For 12 crystals that contain arsenic, the table gives elastic constant C33 and formation energy. Everything in it was computed with PBEsol in Quantum ESPRESSO.

| crystal | structure | C33 (GPa) | formation energy (eV/atom) |
|---|---|---|---|
| Al3B2As3P2 | R3m | 224 | -0.1336 |
| GaBSbAs | R3m | 192 | 0.0749 |
| InAsO4 | I4_1/a | 166 | -1.4230 |
| AlGa2AsP2 | P3m1 | 162 | -0.4103 |
| Al2AsP | P3m1 | 159 | -0.4960 |
| Al3As2P | P3m1 | 149 | -0.4770 |
| PbAs2O6 | P-31m | 144 | -1.3074 |
| ZnAlAsSe | R3m | 130 | -0.5489 |
| Al2BSb2As | I-4m2 | 123 | 0.0655 |
| AlIn2As3 | P-3m1 | 97 | -0.1098 |
| BaMg2As2 | P-3m1 | 91 | -0.9516 |
| Na2SnAs2S6 | P-3 | 45 | -0.5650 |

I don't see any clear relation between the elastic constant C33 and the formation energy in this table. The highest elastic constant C33 here belongs to Al3B2As3P2, at 224 GPa. The lowest elastic constant C33 belongs to Na2SnAs2S6, at 45 GPa. Averaged over the 3 crystals that contain boron, the elastic constant C33 is 180 GPa, compared with 127 GPa for the others.